This brief covers 14 crystals that contain nitrogen. The density and volume per atom in the table come from my PBE calculations in VASP. Unlike the other columns, the mean atomic mass follows from the formula alone.

```
crystal              mean atomic mass (u)  density (g/cm³)  volume per atom (Å³)
GaIn3Sb2N2 (P4/mmm)                  85.7             5.30                  26.8
Al4As3N (Pm)                         43.3             3.67                  19.6
AlGaN (P4/mmm)                       36.9             3.33                  18.4
Hf4N (Pm-3m)                        145.6            13.21                  18.3
AlIn3N2 (P-3m1)                      66.6             6.33                  17.4
Si7N (P6_3mc)                        26.3             2.53                  17.2
Zn4SnN (F-43m)                       65.7             6.80                  16.1
Al2GaN3 (P-62m)                      27.6             2.96                  15.5
Mg3ZrN3 (P6/mmm)                     29.5             3.28                  14.9
Zn2N (P3m1)                          48.3             5.52                  14.5
Mo3N2 (Pm-3m)                        63.2             7.98                  13.2
ZrRuN2 (P4/mmm)                      55.1             8.68                  10.5
ScTa2N3 (P4/mmm)                     74.8            11.85                  10.5
SiCN (Cmcm)                          18.0             3.47                   8.6
```

Crystals with a higher density mostly have a higher mean atomic mass as well, though not in every case. ZrRuN2 and GaIn3Sb2N2 do not fit the tendency. With 8.68 g/cm³ against 5.30 g/cm³, ZrRuN2 has the higher density, while its mean atomic mass of 55.1 u is lower than the 85.7 u of GaIn3Sb2N2. GaIn3Sb2N2 is the less dense crystal despite its heavier atoms. The reason is its volume per atom, 26.8 Å³ compared with 10.5 Å³ for ZrRuN2, which more than offsets the extra mass. The highest density in the table belongs to Hf4N, at 13.21 g/cm³, and the lowest to Si7N, at 2.53 g/cm³. Volumes from PBE are usually slightly larger than measured ones, which makes the densities slightly too low.